Distance to the site's neighbours, maximum gap near the Fermi level, substitution energy and change in volume per atom of point defects in crystals that contain titanium

The table below lists the distance to the site's neighbours, maximum gap near the Fermi level, substitution energy and change in volume per atom of 7 point defects in crystals that contain titanium, calculated with PBEsol in the unnamed code.

```
crystal	crystal structure	defect	mean distance to neighbours (Å)	max. gap near the Fermi level (eV)	substitution energy (eV)	change in volume (%)
TiO2	I4_1/amd	K-doped, cell of 30 atoms	2.564	1.808	11.552	10.6
Zr2HfTiO8	C222	Sb-doped, cell of 36 atoms	2.085	2.430	7.270	0.4
HfTi2VO8	P2	Sb-doped, cell of 48 atoms	2.007	1.860	6.426	-0.1
SrTiO3	I4/mcm	Br-doped, cell of 40 atoms	2.420	1.922	5.000	4.5
BaTiO3	R3m	Br-doped, cell of 35 atoms	2.463	1.916	4.646	4.1
Sr2TiO4	I4/mmm	W-doped, cell of 63 atoms	1.937	2.064	3.537	0.7
LiLaTi2O6	Pmm2	Hf-doped, cell of 40 atoms	2.043	2.225	-0.544	2.2
```

The largest change in volume per atom belongs to K-doped TiO2, at 10.6 %. The smallest belongs to Sb-doped HfTi2VO8, at -0.1 %. The change in volume per atom and the distance to the site's neighbours broadly follow each other in this table: where one is larger, the other is mostly larger. An example that does not fit is Br-doped SrTiO3, whose change in volume per atom (4.5 %) is larger than that of Br-doped BaTiO3 (4.1 %), although its distance to the site's neighbours (2.420 Å) is smaller than that of Br-doped BaTiO3 (2.463 Å).